Table of effective electron mass and Poisson's ratio for crystals that contain nitrogen

This table holds calculated effective electron mass and Poisson's ratio for 13 crystals that contain nitrogen. I ran the calculations in the unnamed code at the r2SCAN level.

| crystal | electron mass (mₑ) | Poisson's ratio |
|---|---|---|
| Sn3N4 (I-43d) | 0.09 | 0.28 |
| YSc2N3 (P-3m1) | 0.22 | 0.20 |
| ZnSiN2 (R3m) | 0.25 | 0.27 |
| GaAlN2 (P3m1) | 0.25 | 0.25 |
| Y2Sc5InN8 (P4/mmm) | 0.28 | 0.21 |
| Sc3AlN4 (C2/m) | 0.31 | 0.21 |
| Sc5GaN6 (P-3m1) | 0.33 | 0.23 |
| Y3Sc2InN6 (P3m1) | 0.36 | 0.23 |
| ZnWN2 (P6_3/mmc) | 0.46 | 0.31 |
| MgWN2 (P6_3/mmc) | 0.48 | 0.19 |
| Lu2Si3N4O3 (P-42_1m) | 0.50 | 0.26 |
| PNO (I2_12_12_1) | 0.71 | 0.12 |
| Th2BrN2Cl (P4mm) | 0.72 | 0.25 |

- Of the crystals listed, ZnWN2 has the highest Poisson's ratio (0.31) and PNO the lowest Poisson's ratio (0.12).
- I see no clear relation between the effective electron mass and the Poisson's ratio in this table.
- In effective electron mass, PNO and Th2BrN2Cl are almost equal, at 0.71 mₑ and 0.72 mₑ. In Poisson's ratio they are not, at 0.12 and 0.25.